Computed Young's modulus, transverse speed of sound and minimum optical phonon frequency of crystals of space group Pmm2

We calculated the Young's modulus, transverse speed of sound and minimum optical phonon frequency of 12 crystals of space group Pmm2 with EAM in LAMMPS. The table gives the values.

| crystal | Young's modulus (GPa) | transverse speed of sound (km/s) | min. optical phonon at Γ (cm⁻¹) |
|---|---|---|---|
| FeCo2Pd | 130 | 2.233 | 102 |
| Fe3Co4Ni5 | 163 | 2.667 | 105 |
| FeCo2Ni | 151 | 2.551 | 116 |
| Fe3Co2Ni7 | 173 | 2.755 | 107 |
| Co6NiPd | 162 | 2.549 | 79 |
| AgAuPt2 | 134 | 1.623 | 58 |
| FeNi2Pd | 136 | 2.309 | 113 |
| FeCo2Pt | 125 | 1.839 | 97 |
| Fe2Ni4PdPt | 146 | 2.184 | 104 |
| CoNiPt2 | 154 | 1.842 | 80 |
| Ag2AuPd | 105 | 1.697 | 64 |
| Co2Ni3Pd2Pt | 157 | 2.221 | 100 |

FeCo2Ni gave the highest minimum optical phonon frequency of all the crystals listed (116 cm⁻¹), and AgAuPt2 gave the lowest minimum optical phonon frequency (58 cm⁻¹). Across the table, the transverse speed of sound was generally higher for crystals whose minimum optical phonon frequency was higher. Fe2Ni4PdPt did not follow this tendency. Its minimum optical phonon frequency was higher than that of Co6NiPd (104 cm⁻¹ against 79 cm⁻¹), yet its transverse speed of sound was lower, at 2.184 km/s against 2.549 km/s. Likewise, Fe3Co2Ni7 had a transverse speed of sound of 2.755 km/s while FeCo2Ni had one of 2.551 km/s, which was lower, even though FeCo2Ni had the higher minimum optical phonon frequency (116 cm⁻¹ against 107 cm⁻¹). The minimum optical phonon frequency decreased step by step along FeCo2Ni 116 cm⁻¹, FeCo2Pd 102 cm⁻¹, FeCo2Pt 97 cm⁻¹, where only one element changed, going down its group. With a minimum optical phonon frequency of 79 cm⁻¹ for Co6NiPd and 80 cm⁻¹ for CoNiPt2, the two crystals were close in minimum optical phonon frequency, yet their transverse speed of sound came out clearly apart, at 2.549 km/s and 1.842 km/s.